## Calculated work function and density of states near the Fermi level of films that contain carbon

The following table summarises work function and density of states near the Fermi level for 10 films that contain carbon. The values were computed in SIESTA 5.4.2 at the AM05 level. Relaxation of the structures had been carried out beforehand with PBE.

| crystal | crystal structure | film | work function (eV) | DOS within 0.2 eV of the Fermi level (states/eV per atom) |
|---|---|---|---|---|
| Hf2TaNbC4(010) | C2/m | 8.1 Å | 3.4 | 0.3 |
| NbSiC2(11-20) | R3m | 8.0 Å | 3.8 | 0.3 |
| ZrTa2C3(001) | Immm | 9.6 Å | 4.1 | 0.3 |
| CrTeC(100) | Pmn2_1 | 5.1 Å | 4.3 | 0.4 |
| Nb4CS2N(11-20) | P-3m1 | 8.3 Å | 3.8 | 0.6 |
| Ti2CN(10-10) | P-3m1 | 10.4 Å | 2.4 | 0.6 |
| Ba2ScAsC(11-20) | P-6m2 | 4.2 Å | 0.8 | 0.7 |
| Ti2SiC(100) | P2_1/m | 9.3 Å | 3.2 | 0.8 |
| Ta2Nb4C3(100) | C2/m | 8.1 Å | 3.1 | 0.9 |
| Co2SeC(100) | Pmn2_1 | 5.6 Å | 4.9 | 1.0 |

No consistent tendency linking the work function to the density of states near the Fermi level is observed in the table. The largest work function in the table is found for Co2SeC(100) (4.9 eV), the smallest for Ba2ScAsC(11-20) (0.8 eV).